We computed the effective hole masses of 7 crystals that contain selenium at the PBE+D4 level in CP2K, and the table gathers the values. Before the calculations reported here, each structure was relaxed with PBE+D3(BJ). The mean atomic mass needs no calculation beyond the formula of each crystal. Not all of these crystals are necessarily accessible in practice, since calculations of this kind cannot show whether they can be made, and some exist only on paper.

```
crystal	structure	mean atomic mass (u)	hole mass (mₑ)
Ga4TeSe3	P3m1	80	0.138
GaIn3Se3S	P3m1	85	0.168
GaInSeS	R3m	74	0.275
AlGa2InSe4	P3m1	75	0.276
GaIn3Se4	Cm	91	0.117
Ga3InSe2S2	P3m1	68	0.289
In3Se2S	Cm	89	0.145
```

As a rule, though not a strict one, the effective hole mass decreases as the mean atomic mass increases. One exception is given by GaIn3Se3S and Ga4TeSe3: the mean atomic mass is higher for GaIn3Se3S (85 u) than for Ga4TeSe3 (80 u), while the effective hole mass is larger for GaIn3Se3S (0.168 mₑ) than for Ga4TeSe3 (0.138 mₑ). Looking at the effective hole mass, the largest value belongs to Ga3InSe2S2 (0.289 mₑ) and the smallest to GaIn3Se4 (0.117 mₑ).